# Mean nearest-neighbour distance, density and band gap for a set of crystals of space group C2

The entries in the table are the mean nearest-neighbour distance, density and band gap of 8 crystals of space group C2, computed with PBEsol in VASP.

| crystal | mean nearest-neighbour distance (Å) | density (g/cm³) | band gap (eV) |
|---|---|---|---|
| GaIn3Te2Se2 | 2.7326 | 6.2 | 0.0 |
| In5As2P3 | 2.5643 | 5.1 | 0.2 |
| HfTiSe2S2 | 2.3206 | 4.5 | 1.3 |
| AlGaCu2Se2S2 | 2.3067 | 4.7 | 0.9 |
| ZnCu3SiSn3P8 | 2.2998 | 4.6 | 0.0 |
| Cu2B2Te3S | 2.1479 | 6.1 | 0.8 |
| Li4YNbO6 | 2.0414 | 4.2 | 3.5 |
| ScGaSi2O7 | 1.7060 | 3.9 | 4.1 |

There is a general tendency in the table for the density to be lower when the band gap is larger. An exception is found in Cu2B2Te3S and ZnCu3SiSn3P8, where the crystal with the larger band gap, Cu2B2Te3S (0.8 eV against 0.0 eV), has the higher density, 6.1 g/cm³ against 4.6 g/cm³.